PBE calculations in GPAW gave the surface energy, mean nearest-neighbour distance, density of states near the Fermi level and work function listed here for 11 films with (101) faces.

| crystal | crystal structure | film | surface energy (J/m²) | mean nearest-neighbour distance (Å) | DOS within 0.2 eV of the Fermi level (states/eV per atom) | work function (eV) |
|---|---|---|---|---|---|---|
| AlIn(101) | P4/mmm | 12.9 Å | 0.4 | 2.971 | 0.467 | 3.9 |
| In(101) | I4/mmm | 8.3 Å | 0.3 | 3.295 | 0.508 | 3.9 |
| Sn(101) | I4_1/amd | 22.7 Å | 0.4 | 2.997 | 0.501 | 4.1 |
| RhPb2(101) | I4/mcm | 11.2 Å | 0.5 | 2.824 | 0.672 | 4.0 |
| W2B(101) | I4/mcm | 3.6 Å | 3.2 | 2.173 | 0.709 | 4.0 |
| Zr2Ni(101) | I4/mcm | 10.2 Å | 1.8 | 2.639 | 1.207 | 3.5 |
| SrRh2Ge2(101) | I4/mmm | 11.8 Å | 1.2 | 2.586 | 0.614 | 4.3 |
| TlCu2Te2(101) | I4/mmm | 7.8 Å | 0.2 | 2.680 | 0.417 | 5.0 |
| Al2Cu(101) | I4/mcm | 7.6 Å | 1.1 | 2.517 | 0.374 | 4.4 |
| LaMn2Si2(101) | I4/mmm | 3.8 Å | 1.7 | 2.499 | 0.824 | 4.6 |
| CaCo2As2(101) | I4/mmm | 3.7 Å | 0.9 | 2.381 | 0.753 | 4.5 |

At the extremes of mean nearest-neighbour distance stand In(101) with 3.295 Å and W2B(101) with 2.173 Å. The surface energy mostly falls as the mean nearest-neighbour distance rises: a larger mean nearest-neighbour distance tends to come with a lower surface energy. Compare Zr2Ni(101) and CaCo2As2(101): the mean nearest-neighbour distance is 2.639 Å against 2.381 Å, so larger for Zr2Ni(101), but the surface energy of Zr2Ni(101), 1.8 J/m², is higher than the 0.9 J/m² of CaCo2As2(101). A further exception concerns Sn(101) and TlCu2Te2(101). Although the mean nearest-neighbour distance of Sn(101) is larger (2.997 Å against 2.680 Å), its surface energy is higher (0.4 J/m² against 0.2 J/m²).